## Density and density of states near the Fermi level in a set of crystals of space group C2/m

This table gathers calculated density and density of states near the Fermi level for 8 crystals of space group C2/m. The calculations were done in SIESTA with WC.

```
crystal   density (g/cm³)  DOS within 0.2 eV of the Fermi level (states/eV per atom)
ZnCuS2              4.973                                                       0.34
BiP6                4.982                                                       0.40
CaZnAg              5.588                                                       0.55
BiAs6               7.067                                                       0.47
BiSb6               7.421                                                       0.52
Cu5Pt              11.753                                                       0.31
In2Au3Bi           12.993                                                       0.37
Ta3W2C5            14.935                                                       0.36
```

The density of states near the Fermi level spans from 0.31 states/eV per atom for Cu5Pt to 0.55 states/eV per atom for CaZnAg. Sorting by density leaves the density of states near the Fermi level without a clear pattern. Replacing one element by heavier members of its group, BiP6 0.40 states/eV per atom, BiAs6 0.47 states/eV per atom, BiSb6 0.52 states/eV per atom, raises the density of states near the Fermi level each time.